### Electronic permittivity, transverse speed of sound and effective electron mass of crystals of space group R-3m

This table covers 20 crystals of space group R-3m. For each crystal it gives the electronic permittivity, transverse speed of sound and effective electron mass. The values come from calculations with PBEsol in VASP.

| crystal | electronic relative permittivity | transverse speed of sound (km/s) | electron mass (mₑ) |
|---|---|---|---|
| NaYF4 | 2.23 | 3.0 | 0.56 |
| LiYS2 | 6.19 | 3.1 | 0.43 |
| NaTaN2 | 8.99 | 3.5 | 0.59 |
| CsLuS2 | 5.42 | 2.3 | 0.42 |
| KYF4 | 2.24 | 2.9 | 0.55 |
| Mg3ZnGe2O8 | 3.68 | 4.4 | 0.29 |
| Cs2BrCl | 2.58 | 1.3 | 0.38 |
| Rb2MgC2O6 | 2.67 | 2.6 | 1.22 |
| CaCN2 | 3.45 | 2.9 | 0.60 |
| GaCuO2 | 5.93 | 3.1 | 0.47 |
| Sc2AlInN4 | 8.52 | 4.7 | 0.52 |
| B6Sb | 8.55 | 5.6 | 0.22 |
| Ca2SbI | 7.25 | 2.0 | 0.37 |
| NaNbN2 | 10.68 | 4.4 | 0.60 |
| ZrSi5N8 | 6.54 | 6.4 | 0.47 |
| Li9PN2 | 5.98 | 4.2 | 0.36 |
| Na4TlBrCl4 | 3.06 | 1.9 | 1.05 |
| BaCdF4 | 2.65 | 1.6 | 0.53 |
| HfSi5N8 | 6.27 | 5.9 | 0.45 |
| ScAl2InN4 | 7.65 | 5.2 | 0.47 |

As a rule, a higher electronic permittivity goes with a higher transverse speed of sound in this table. The tendency does not hold for Ca2SbI and Mg3ZnGe2O8. The electronic permittivity of Ca2SbI is 7.25, that of Mg3ZnGe2O8 is 3.68. The transverse speed of sound of Ca2SbI is 2.0 km/s, that of Mg3ZnGe2O8 is 4.4 km/s, so it is lower for Ca2SbI.